# Elastic constant C44, elastic constant C11 and Debye temperature of crystals that contain oxygen

For 10 crystals that contain oxygen, the elastic constant C44, elastic constant C11 and Debye temperature were calculated with SevenNet-l3i5 in SevenNet. The results are listed in the table below.

```json
[
  {"crystal": "BaTaNO2 (P4/mmm)", "C44 (GPa)": 110.03, "C11 (GPa)": 330.95, "elastic Debye temperature (K)": 497.6},
  {"crystal": "Hf2TiN2O (I4/mmm)", "C44 (GPa)": 49.73, "C11 (GPa)": 325.73, "elastic Debye temperature (K)": 409.6},
  {"crystal": "Ba2ZrHfO6 (P4/mmm)", "C44 (GPa)": 83.77, "C11 (GPa)": 298.24, "elastic Debye temperature (K)": 486.2},
  {"crystal": "NaLiTa2O6 (R32)", "C44 (GPa)": 75.62, "C11 (GPa)": 249.74, "elastic Debye temperature (K)": 493.4},
  {"crystal": "Ba2TiCrO6 (P4/mmm)", "C44 (GPa)": 97.10, "C11 (GPa)": 241.17, "elastic Debye temperature (K)": 518.1},
  {"crystal": "NaLaTiO4 (I4mm)", "C44 (GPa)": 55.85, "C11 (GPa)": 230.51, "elastic Debye temperature (K)": 475.1},
  {"crystal": "ScGaBi2O6 (R3)", "C44 (GPa)": 44.27, "C11 (GPa)": 202.39, "elastic Debye temperature (K)": 346.4},
  {"crystal": "Na2TaNbO6 (R3)", "C44 (GPa)": 41.59, "C11 (GPa)": 198.20, "elastic Debye temperature (K)": 437.6},
  {"crystal": "Sr3LiSbO6 (R-3c)", "C44 (GPa)": 39.62, "C11 (GPa)": 158.70, "elastic Debye temperature (K)": 408.6},
  {"crystal": "GaBiO4 (P3_121)", "C44 (GPa)": 5.85, "C11 (GPa)": 18.96, "elastic Debye temperature (K)": 116.8}
]
```

The Debye temperature is highest for Ba2TiCrO6 (518.1 K) and lowest for GaBiO4 (116.8 K). Crystals with a higher elastic constant C44 tend to have a higher Debye temperature. Compare BaTaNO2 (elastic constant C44 110.03 GPa, Debye temperature 497.6 K) with Ba2TiCrO6 (elastic constant C44 97.10 GPa, Debye temperature 518.1 K). The elastic constant C44 is higher for BaTaNO2, but the Debye temperature is lower, contrary to the tendency.

These calculations say nothing about whether each crystal can be made. Some of the crystals exist only on paper.